The table below lists the mean nearest-neighbour distance, Debye temperature and Young's modulus of 12 crystals that contain arsenic, and every value in it was calculated with PET-OMAD-S in UPET 0.3.1.

| crystal | structure | mean nearest-neighbour distance (Å) | elastic Debye temperature (K) | Young's modulus (GPa) |
|---|---|---|---|---|
| Si3As4 | P-43m | 2.40 | 369 | 101.1 |
| GaIn5As3P3 | Cm | 2.52 | 264 | 73.7 |
| BeSnAs2 | I-42d | 2.35 | 311 | 91.4 |
| GaInAsP | Pmm2 | 2.45 | 291 | 82.5 |
| B12BiSb2As3P6 | Pm | 2.03 | 610 | 239.1 |
| Ga3BAs4 | P-43m | 2.25 | 342 | 106.8 |
| SrBiAsS6 | P312 | 2.46 | 214 | 39.2 |
| Al5InAs3P3 | Pm | 2.41 | 377 | 92.2 |
| As2Se5 | Fdd2 | 2.37 | 124 | 13.6 |
| Ga7Sb3AsP3 | R3 | 2.43 | 306 | 90.7 |
| SrAs2O6 | P-31m | 1.94 | 490 | 147.7 |
| Al3SbAs2 | P3m1 | 2.49 | 328 | 83.0 |

As a rule of thumb for this table, a higher Young's modulus mostly comes with a higher Debye temperature, even if not every pair of crystals follows it. We should not expect the rule to hold for every pair. For Ga3BAs4 and Al5InAs3P3, the Young's modulus values are 106.8 GPa and 92.2 GPa, so Ga3BAs4 has the higher one, but the Debye temperature values are 342 K and 377 K, and the Debye temperature of Ga3BAs4 is lower.